**Volume per atom, longitudinal speed of sound and shear modulus of crystals of space group P-3m1**

The table below has 9 crystals of space group P-3m1 in it. The columns are volume per atom, longitudinal speed of sound and shear modulus. None of it is measured. It all comes from PET-MAD-S 1.6 runs in UPET 0.3.1.

| crystal | volume per atom (Å³) | longitudinal speed of sound (km/s) | shear modulus (GPa) |
|---|---|---|---|
| La2YCd3 | 28.70 | 3.32 | 17.2 |
| CdPb2Se3 | 27.19 | 3.23 | 20.3 |
| CdAg2Au | 18.15 | 3.18 | 23.2 |
| Sr3SeS2 | 28.67 | 4.89 | 32.7 |
| LiLaCu2P2 | 16.15 | 5.08 | 45.9 |
| Nb4Al2CN | 14.28 | 7.09 | 113.2 |
| AlGa2N3 | 8.97 | 8.60 | 165.5 |
| Ti3CN2 | 9.79 | 9.55 | 165.6 |
| TiMoN2 | 9.90 | 8.52 | 181.0 |

For the volume per atom, the two ends are La2YCd3 at 28.70 Å³ and AlGa2N3 at 8.97 Å³. Now compare the shear modulus with the volume per atom. A higher shear modulus mostly comes with a smaller volume per atom. But look at TiMoN2 and AlGa2N3. TiMoN2 has the higher shear modulus, 181.0 GPa against 165.5 GPa. Yet its volume per atom is larger: 9.90 Å³ against 8.97 Å³.